**Computed maximum zone-centre phonon frequency without LO shift, volume per atom and minimum optical phonon frequency of crystals of space group Pm-3m**

Here 10 crystals of space group Pm-3m are listed with maximum zone-centre phonon frequency without LO shift, volume per atom and minimum optical phonon frequency. These values were calculated in GPAW with PBEsol.

```
crystal   max. phonon at Γ, no LO shift (cm⁻¹)  volume per atom (Å³)  min. optical phonon at Γ (cm⁻¹)
MgNi3C                                   608.4                 10.77                            137.6
Pb4TeSe3                                 105.5                 29.53                             10.2
Y3TlC                                    323.8                 22.88                             79.2
SnPb3S4                                  129.7                 25.18                            -84.6
Sc3TlC                                   463.5                 18.18                            117.7
Y3InC                                    310.1                 22.97                             99.9
Ca3SiO                                   354.9                 20.34                            133.3
Sc3GaC                                   490.0                 17.44                            134.6
Hf3AlC                                   634.9                 17.40                            132.0
ZnNi3C                                   646.1                 10.33                            147.3
```

The volume per atom ranges from 10.33 Å³ for ZnNi3C to 29.53 Å³ for Pb4TeSe3. A larger volume per atom mostly goes with a lower maximum zone-centre phonon frequency without LO shift. This is a tendency, not a strict rule. Compare Hf3AlC with MgNi3C. The volume per atom of Hf3AlC is larger: 17.40 Å³ against 10.77 Å³. The maximum zone-centre phonon frequency without LO shift of Hf3AlC is higher: 634.9 cm⁻¹ against 608.4 cm⁻¹. Averaged over the 7 crystals that contain carbon, the volume per atom is 17.14 Å³. Averaged over the others, it is 25.02 Å³. Negative entries in the table denote imaginary phonon frequencies. Such a frequency shows that the structure is unstable in the form given.